Crystals of the CsCl type: calculated lattice parameter a and bulk modulus

Below we give the lattice parameter a and bulk modulus for 9 crystals of the CsCl type, as calculated with LDA in VASP 6.6.1.

```
crystal  a (Å)  bulk modulus (GPa)
BePd      2.78               206.9
AlRh      2.95               225.2
TiRu      3.02               248.1
TiZn      3.07               138.9
MgPd      3.11               117.3
AuPt      3.16               241.9
ScAg      3.34               101.9
CaPd      3.42                71.4
YTl       3.69                69.7
```

A higher bulk modulus mostly goes with a smaller lattice parameter a in this set. The trend does not hold for TiRu and BePd. Although the bulk modulus of TiRu is higher (248.1 GPa against 206.9 GPa), its lattice parameter a is larger (3.02 Å against 2.78 Å). The bulk modulus ranges from 69.7 GPa for YTl to 248.1 GPa for TiRu. The bulk modulus drops steadily through BePd 206.9 GPa, MgPd 117.3 GPa, CaPd 71.4 GPa, where a single element descends its group.